### Formation energy, volume per atom and density of crystals of space group Amm2: calculated values

Listed below are 13 crystals of space group Amm2 with their formation energy, volume per atom and density, calculated in GPAW at the r2SCAN level.

| crystal | formation energy (eV/atom) | volume per atom (Å³) | density (g/cm³) |
|---|---|---|---|
| K6SbPTe8 | -0.79 | 38.382 | 3.8 |
| SrCa3Zn2N4 | -0.79 | 16.865 | 3.9 |
| CsSnIBr2 | -1.39 | 42.216 | 4.2 |
| Ga3InSb2As2 | -0.29 | 27.176 | 5.5 |
| ZnCd3Se4 | -0.76 | 27.116 | 5.5 |
| Y2Mg3Cd5 | -0.12 | 24.180 | 5.6 |
| Ba2TiSnO6 | -2.92 | 13.668 | 6.5 |
| Nb2Mo2Si5Ge3 | -0.32 | 14.624 | 7.0 |
| ZrHf3Si8 | -0.59 | 16.413 | 7.2 |
| Zr3CoPd2Ge3 | -0.81 | 16.564 | 8.5 |
| Cu5RhMo2 | 0.26 | 13.054 | 9.7 |
| MnFeNi9Pt | -0.12 | 11.384 | 10.1 |
| Ta3B2C | -0.41 | 12.027 | 13.3 |

In the table, the volume per atom of CsSnIBr2 (42.216 Å³) is the largest, and that of MnFeNi9Pt (11.384 Å³) the smallest. In most cases, a larger volume per atom goes with a lower density. The tendency does not hold for Zr3CoPd2Ge3 compared with Ba2TiSnO6. Although the volume per atom of Zr3CoPd2Ge3 is larger, at 16.564 Å³ against 13.668 Å³, its density of 8.5 g/cm³ is higher than the 6.5 g/cm³ of Ba2TiSnO6. The comparison of Zr3CoPd2Ge3 and Ba2TiSnO6 is decided by atomic mass. The atoms of Zr3CoPd2Ge3 average 84.81 u, those of Ba2TiSnO6 53.72 u. Divided by the volume per atom, this still gives Zr3CoPd2Ge3 the higher density, although its volume per atom is larger. For SrCa3Zn2N4 and Zr3CoPd2Ge3, the volume per atom nearly coincides (16.865 Å³, 16.564 Å³), while the density separates them (3.9 g/cm³, 8.5 g/cm³).